This table gives the longitudinal speed of sound and maximum zone-centre phonon frequency without LO shift of 12 crystals of space group Pmm2. Every value was computed with r2SCAN using VASP 6.6.1.

| crystal | longitudinal speed of sound (km/s) | max. phonon at Γ, no LO shift (cm⁻¹) |
|---|---|---|
| LuZrHf2 | 3.89 | 155.6 |
| Cd4Te3S | 3.41 | 253.5 |
| Al4As3P | 6.48 | 419.5 |
| AlInAsP | 5.41 | 400.4 |
| Hg4Te3S | 2.80 | 224.5 |
| Al4SbAs2P | 6.03 | 419.3 |
| GaInAsP | 4.99 | 324.0 |
| Hg4TeSe3 | 2.88 | 165.6 |
| Al4SbAs3 | 5.69 | 382.5 |
| YZrHf2 | 4.08 | 174.4 |
| AlGaPN | 7.64 | 579.2 |
| Ga4SbAs3 | 4.84 | 265.8 |

As a rule, though not always, the entries with a higher longitudinal speed of sound also show a higher maximum zone-centre phonon frequency without LO shift. For LuZrHf2 (longitudinal speed of sound 3.89 km/s, maximum zone-centre phonon frequency without LO shift 155.6 cm⁻¹) and Hg4Te3S (longitudinal speed of sound 2.80 km/s, maximum zone-centre phonon frequency without LO shift 224.5 cm⁻¹), the tendency fails: the higher longitudinal speed of sound belongs to LuZrHf2, yet its maximum zone-centre phonon frequency without LO shift is lower. Values of maximum zone-centre phonon frequency without LO shift range from 155.6 cm⁻¹ for LuZrHf2 up to 579.2 cm⁻¹ for AlGaPN.